Calculated density and volume per atom for crystals that contain caesium

Using UPET 0.3.1 with PET-OMat-S, we computed the density and volume per atom of 12 crystals that contain caesium. The table summarizes the results. Mean atomic masses come from the chemical formulas, not from the calculations.

| crystal | structure | mean atomic mass (u) | density (g/cm³) | volume per atom (Å³) |
|---|---|---|---|---|
| Cs2PtI6 | Fm-3m | 135.8 | 5.0 | 45.291 |
| CsGeI3 | P2_1/m | 117.2 | 4.0 | 49.102 |
| Cs2KAsI6 | Fm-3m | 114.1 | 3.8 | 49.563 |
| CsSnIBr2 | P4/mmm | 107.7 | 4.1 | 43.990 |
| CsBr | rock salt | 106.4 | 3.5 | 50.599 |
| CsAgO | I4/mmm | 85.6 | 5.0 | 28.321 |
| Cs2PdC2 | P-3m1 | 79.3 | 4.3 | 30.386 |
| CsCdCl3 | cubic perovskite | 70.3 | 3.9 | 30.296 |
| CsTi2PC | P4mm | 54.3 | 3.6 | 25.047 |
| CsNa2P | Heusler | 52.5 | 3.1 | 27.954 |
| Cs2NaMnF6 | Fm-3m | 45.8 | 4.3 | 17.487 |
| CsKNaAlH6 | F-43m | 22.8 | 2.5 | 14.896 |

Crystals with a higher mean atomic mass tend to have a larger volume per atom as well. Compare Cs2PtI6 and CsBr: Cs2PtI6 has the higher mean atomic mass, 135.8 u against 106.4 u, yet its volume per atom of 45.291 Å³ is smaller than the 50.599 Å³ found for CsBr. Of all entries, CsBr has the largest volume per atom, at 50.599 Å³, and CsKNaAlH6 the smallest, at 14.896 Å³. Averaged over the 3 entries that contain sodium, the volume per atom is 20.112 Å³. For the rest it is 39.177 Å³. Whether every one of these crystals can actually be made is not settled by such calculations. Some of them exist only on paper.